**Calculated maximum shift of a host atom and defect formation energy of point defects in crystals that contain zinc**

Listed here are 12 point defects in crystals that contain zinc together with their maximum shift of a host atom and defect formation energy, each calculated with PET-OMat-S in UPET.

| crystal | crystal structure | defect | max. shift of a host atom (Å) | defect formation energy (eV) |
|---|---|---|---|---|
| ZnCd2Hg2S5 | Cm | Cd-on-Hg antisite (site 1 of 2), cell of 50 atoms | 0.03 | −1.054 |
| Zn5Te2Se2S | R3m | Se-on-Te antisite (site 1 of 2), cell of 30 atoms | 0.16 | −0.606 |
| ZnGeP2 | I-42d | P-on-Ge antisite, cell of 32 atoms | 0.11 | 0.885 |
| SrZn2P2 | P-3m1 | Zn interstitial, cell of 31 atoms | 0.13 | 2.062 |
| Zn6TeSe3S2 | Pm | Se interstitial, cell of 25 atoms | 1.16 | 2.248 |
| ZnCd3S4 | P-42m | S vacancy, −0.5% biaxial strain in the (001) plane, cell of 31 atoms | 0.55 | 2.310 |
| Zn2PI | – | I vacancy, sheet, cell of 35 atoms | 0.77 | 2.499 |
| NaZnAs | P4/nmm | Na-on-As antisite, +2.25% biaxial strain in the (001) plane, cell of 24 atoms | 0.53 | 2.660 |
| Zn2SeS | P3m1 | S vacancy (site 1 of 3), cell of 47 atoms | 0.79 | 3.651 |
| Zn4TeSe2S | I-42m | Ar interstitial, cell of 33 atoms | 1.33 | 3.909 |
| MnZn4Te5 | Cm | Mn-on-Te antisite (site 3 of 5), cell of 30 atoms | 2.14 | 4.137 |
| ScZnAlO4 | R3m | Zn interstitial, cell of 29 atoms | 0.37 | 4.842 |

Of the crystals in the table, the Mn-on-Te antisite in MnZn4Te5 has the largest maximum shift of a host atom (2.14 Å) and the Cd-on-Hg antisite in ZnCd2Hg2S5 the smallest (0.03 Å). There is a general tendency for the maximum shift of a host atom to be larger in crystals whose defect formation energy is higher.

The tendency does not hold for the Zn interstitial in ScZnAlO4 and the Se interstitial in Zn6TeSe3S2. Although the defect formation energy of the Zn interstitial in ScZnAlO4 is higher (4.842 eV, compared with 2.248 eV), its maximum shift of a host atom of 0.37 Å is smaller than the 1.16 Å of the Se interstitial in Zn6TeSe3S2. The 4 crystals that contain tellurium have a mean maximum shift of a host atom of 1.20 Å, the remaining ones a mean of 0.41 Å.

For the defect energies, the defects are neutral and atoms are exchanged with the pure elements.